**Crystals of four elements: effective electron mass, effective hole mass and minimum direct gap**

Using optB88-vdW in CP2K, I worked out the effective electron mass, effective hole mass and minimum direct gap for 6 crystals of four elements, and these calculated values make up the table below. Before these calculations, the structures were relaxed using a different method, PBE+D3(BJ). The column for mean atomic mass follows from the formula alone and did not need any calculation.

```
crystal     structure  electron mass (mₑ)  hole mass (mₑ)  mean atomic mass (u)  minimum direct gap (eV)
In6TeSe4S          Cm                 0.2             0.3                  97.0                     0.74
WMoTe2Se2        P3m1                 0.5             0.9                 115.5                     1.19
ScSbTeSe2         R3m                 0.6             0.5                  90.5                     0.63
ZrHf3N4Cl4         Cm                 0.9             1.0                  68.7                     2.46
Al2BAsN4           Cm                 1.1             1.1                  24.5                     1.88
CdMoTeO6      P-42_1m                 1.6             1.9                  48.0                     3.22
```

CdMoTeO6 comes out with the largest effective hole mass in the table, 1.9 mₑ, whilst In6TeSe4S has the smallest effective hole mass, 0.3 mₑ. In most cases a larger effective electron mass goes with a larger effective hole mass. One exception concerns ScSbTeSe2 and WMoTe2Se2. The effective electron mass is larger for ScSbTeSe2 (0.6 mₑ) than for WMoTe2Se2 (0.5 mₑ), while the effective hole mass of ScSbTeSe2, at 0.5 mₑ, is smaller than that of WMoTe2Se2, at 0.9 mₑ. The mean effective hole mass is 0.6 mₑ for the 3 crystals that contain selenium and 1.3 mₑ for all the others.